## Point defects in crystals that contain germanium: maximum gap near the Fermi level and maximum atomic spin moment

Maximum gap near the Fermi level and maximum atomic spin moment of 7 point defects in crystals that contain germanium, from PBE+D3 calculations in GPAW. Prior structure relaxation: PBEsol.

| crystal | crystal structure | defect | max. gap near the Fermi level (eV) | max. spin moment of an atom (μB) |
|---|---|---|---|---|
| Si3GeO8 | P-4 | B-doped, cell of 24 atoms | 4.720 | 0.3 |
| GeO2 | P4_12_12 | Al-doped, cell of 24 atoms | 3.498 | 0.1 |
| Si2GeN4 | Pm | Ge vacancy (site 2 of 2), cell of 27 atoms | 2.923 | 0.4 |
| Al2Ga2GeO8 | Cm | Ga vacancy (4-fold site), cell of 25 atoms | 2.750 | 0.4 |
| SiGeO4 | P-42_1m | 12.5% N | 2.230 | 0.3 |
| Si2Ge3SnN8 | Pm | Ge vacancy (site 2 of 3), cell of 27 atoms | 1.313 | 0.3 |
| Si3Ge3N8 | R3 | N interstitial, cell of 29 atoms | 1.064 | 0.2 |

In this table, maximum atomic spin moment does not follow maximum gap near the Fermi level in any clear way. 4 crystals contain oxygen. Their mean maximum gap near the Fermi level is 3.300 eV, that of the others 1.767 eV.